Maximum shift of a host atom, outward shift of the neighbours and defect formation energy in a set of point defects in crystals that contain indium

We list 9 point defects in crystals that contain indium in the table below. Each row shows the maximum shift of a host atom, outward shift of the neighbours and defect formation energy of one crystal. These values were computed with PBE in VASP.

```
crystal     crystal structure                                               defect  max. shift of a host atom (Å)  mean outward shift of neighbours (Å)  defect formation energy (eV)
Al2InP3                  Pmm2           Al vacancy (site 3 of 3), cell of 23 atoms                          0.637                                 −0.33                          4.75
Ga4InP5                  Imm2  P vacancy (next to 2 Ga and 2 In), cell of 29 atoms                          0.516                                 −0.22                          2.48
ZnIn6GeN8                P3m1            N vacancy (site 3 of 4), cell of 31 atoms                          0.247                                 −0.02                          0.69
GdInN2                   R-3m                  Gd-on-In antisite, cell of 28 atoms                          0.057                                  0.02                         −3.40
YGa2InO6                   R3                   Y-on-In antisite, cell of 40 atoms                          0.073                                  0.04                         −4.58
Sc3InN4                  Fmmm            N vacancy (site 1 of 3), cell of 31 atoms                          0.142                                  0.05                          2.06
AlGaInSb3                P3m1                  In-on-Al antisite, cell of 24 atoms                          0.149                                  0.11                          0.10
Al3Ga2InP6               P31m                  In-on-Al antisite, cell of 36 atoms                          0.150                                  0.14                          0.87
YSc2InN4                I-4m2           Sc vacancy (site 2 of 2), cell of 31 atoms                          0.223                                  0.19                          8.61
```

Among these crystals, the maximum shift of a host atom is largest for the Al vacancy in Al2InP3 (0.637 Å). It is smallest for the Gd-on-In antisite in GdInN2 (0.057 Å). Crystals with a larger maximum shift of a host atom mostly have a higher defect formation energy as well. The P vacancy in Ga4InP5 and the Sc vacancy in YSc2InN4 go against this tendency. The maximum shift of a host atom of the P vacancy in Ga4InP5 is larger, at 0.516 Å against 0.223 Å. Yet its defect formation energy is lower, at 2.48 eV against 8.61 eV. Likewise, the N vacancy in ZnIn6GeN8 has a larger maximum shift of a host atom than the N vacancy in Sc3InN4, with 0.247 Å against 0.142 Å. Despite this, the defect formation energy of the N vacancy in ZnIn6GeN8 is lower than that of the N vacancy in Sc3InN4, with 0.69 eV against 2.06 eV. The mean maximum shift of a host atom is 0.434 Å for the 3 crystals that contain phosphorus. It is 0.148 Å for all other crystals. We consider neutral defects only. Each energy assumes that atoms are exchanged with the pure elements.